**A table of band gap, surface energy and work function for films that contain selenium**

This table gives calculated values of band gap, surface energy and work function for 8 films that contain selenium. The calculations were done with PBEsol in GPAW 26.7.0.

\begin{tabular}{lrrrrr}
\hline
crystal & crystal structure & film & band gap (eV) & surface energy (J/m²) & work function (eV) \\
\hline
Ti4ZnAs4Se(001) & I4/mmm & 10.1 Å & 0.000 & 0.602 & 4.3 \\
TeSe(100) & C2 & 5.6 Å & 0.000 & 0.325 & 5.4 \\
CuSe2(001) & Pa-3 & 12.1 Å & 0.000 & 0.269 & 5.0 \\
TlNi2Se2(101) & I4/mmm & 11.0 Å & 0.000 & 0.463 & 4.9 \\
Fe2TeSe(11-20) & P-6m2 & 5.8 Å & 0.000 & 0.854 & 4.7 \\
NiSe(11-20) & R3m & 19.7 Å & 0.000 & 0.712 & 4.9 \\
Pt2Se3S(010) & Cm & 5.6 Å & 0.000 & 1.023 & 5.5 \\
InSe(010) & Pnnm & 5.5 Å & 0.000 & 0.448 & 4.6 \\
\hline
\end{tabular}

Of the crystals in the table, Pt2Se3S(010) has the highest surface energy, at 1.023 J/m², and CuSe2(001) has the lowest, at 0.269 J/m². Knowing the work function of a crystal in this table tells us little about its surface energy.